### Calculated elastic constant C33 and transverse speed of sound of crystals that contain lead

In this round I calculated elastic constant C33 and transverse speed of sound for 8 crystals that contain lead using MACE with MACE-MPA-0, and I list the values here.

```
crystal      structure  C33 (GPa)  transverse speed of sound (km/s)
In4SiPb            R3m         36                              0.84
Li6NiPb2         P-62m         50                              1.61
Sn3PbS4           R-3m         70                              1.98
BaPbSO2         P4/mmm         95                              2.03
MgPbS2            R-3m        112                              2.41
Ba3Nb2PbO9       P-3m1        129                              2.67
TaPb2BiO6          R-3        160                              1.91
Zr10AlSnPb6      P-31m        172                              2.55
```

Broadly, a crystal with a higher transverse speed of sound also has a higher elastic constant C33 in these results. The trend does not hold for BaPbSO2 and TaPb2BiO6. Although the transverse speed of sound of BaPbSO2 is higher (2.03 km/s compared with 1.91 km/s), its elastic constant C33 of 95 GPa is lower than the 160 GPa of TaPb2BiO6.